Below we give the defect formation energy and maximum shift of a host atom for 9 point defects in crystals that contain silicon, as calculated with PBE in the unnamed plane-wave code.

```
crystal	crystal structure	defect	defect formation energy (eV)	max. shift of a host atom (Å)
NiPdSi2	Pmn2_1	Si-on-Ni antisite, cell of 32 atoms	2.491	0.26
Si4SnC5	R3m	C vacancy (site 4 of 5), cell of 29 atoms	0.011	0.16
HfTi7Si8	Pm	H interstitial, cell of 33 atoms	0.206	0.06
SiGe2Pb3C6	P31m	C-on-Ge antisite, cell of 36 atoms	4.396	0.38
ZrTaIr2Si2	Pmn2_1	Zr vacancy, cell of 23 atoms	3.990	0.21
SiO2	Pna2_1	O vacancy (site 2 of 2), cell of 23 atoms	0.923	0.57
Si6GeSnC6	R3m	C-on-Si antisite (site 2 of 6), cell of 42 atoms	2.345	0.75
Co3NiSi8	I4/mmm	Si-on-Co antisite (site 2 of 2), cell of 24 atoms	3.028	0.13
Si3Ge3Sn2C2	P1	Si vacancy (site 3 of 3), cell of 29 atoms	-0.553	1.91
```

With 1.91 Å, the Si vacancy in Si3Ge3Sn2C2 reaches the largest maximum shift of a host atom of the set. The H interstitial in HfTi7Si8 marks the other end with 0.06 Å. Across the table, the defect formation energy gives no clear indication of the maximum shift of a host atom. Averaged over the 3 crystals that contain germanium, the maximum shift of a host atom is 1.01 Å. The other crystals give a mean of 0.23 Å. The defects here are neutral. Their energies assume that atoms are exchanged with the pure elements.